# Formation energy, maximum atomic spin moment and volume per atom of crystals that contain yttrium

Using VASP, the formation energy, maximum atomic spin moment and volume per atom were calculated at the PBE level for 12 crystals that contain yttrium, and the values are summarised in the following table. Unlike the other columns, the mean atomic mass is obtained from the formula rather than from the calculations.

```
crystal    structure  formation energy (eV/atom)  max. spin moment of an atom (μB)  mean atomic mass (u)  volume per atom (Å³)
Y3Ni7C2     P6_3/mmc                      -0.264                              0.00                  58.5                  13.2
YNiSi3          Cmmm                      -0.694                              0.00                  46.4                  16.4
Y10In3Ni    P6_3/mmc                      -0.341                              0.00                  92.3                  28.7
Y2CoNi2P5       Ibam                      -0.808                              0.00                  50.9                  14.8
Y4CdNi         F-43m                      -0.312                              0.00                  87.8                  25.9
Y2Co3Si5        C2/c                      -0.778                              0.32                  49.5                  14.8
Y5Cr2B7         Cmmm                      -0.007                              1.02                  44.6                  15.8
YVGe3           Cmmm                      -0.260                              1.05                  71.5                  19.9
LaYCo10         Pmmm                      -0.064                              1.55                  68.1                  14.2
YMn8Fe4       I4/mmm                       0.010                              2.01                  57.8                  12.5
Y2Fe2Co15       R-3m                      -0.112                              2.60                  61.8                  12.7
Y3Cr6Si2       I-42m                      -0.021                              2.65                  57.7                  17.5
```

Of the crystals in the table, 5 contain nickel. Their mean maximum atomic spin moment is 0.00 μB, whereas the remaining crystals average 1.60 μB. Broadly speaking, the maximum atomic spin moment follows the formation energy: where one is higher, the other is usually larger. The comparison of Y3Ni7C2 with Y2Co3Si5 runs counter to this trend. Although Y3Ni7C2 has the higher formation energy of the two (-0.264 eV/atom against -0.778 eV/atom), its maximum atomic spin moment is smaller (0.00 μB against 0.32 μB).

The densities reported here are likely to be slightly low, since PBE usually gives volumes slightly larger than measured.